Table of crystals that contain magnesium with band gaps

For 7 crystals that contain magnesium I ran mBJ calculations in VASP. The table gives the resulting band gaps. I relaxed all crystal structures with PBEsol before these calculations. The mean atomic mass is not computed. I derived it from the formula.

```json
[
  {"crystal": "Mg2ZnCdO4", "structure": "P4/mmm", "mean atomic mass (u)": 36.3, "band gap (eV)": 2.285},
  {"crystal": "Mg6ZnO7", "structure": "R-3m", "mean atomic mass (u)": 23.1, "band gap (eV)": 5.387},
  {"crystal": "NaLiMgGeO4", "structure": "Cm", "mean atomic mass (u)": 23.9, "band gap (eV)": 5.378},
  {"crystal": "MgCdF4", "structure": "Cmmm", "mean atomic mass (u)": 35.5, "band gap (eV)": 7.799},
  {"crystal": "CaMgZn4As4", "structure": "P2/m", "mean atomic mass (u)": 62.6, "band gap (eV)": 0.779},
  {"crystal": "Mg3CdSe4", "structure": "P-43m", "mean atomic mass (u)": 62.7, "band gap (eV)": 3.340},
  {"crystal": "MgZnTl2H6", "structure": "Fm-3m", "mean atomic mass (u)": 50.4, "band gap (eV)": 1.907}
]
```

Where the mean atomic mass is higher, the band gap is mostly smaller. One exception: Mg3CdSe4 has a higher mean atomic mass than MgZnTl2H6, 62.7 u against 50.4 u, but its band gap is larger, 3.340 eV against 1.907 eV.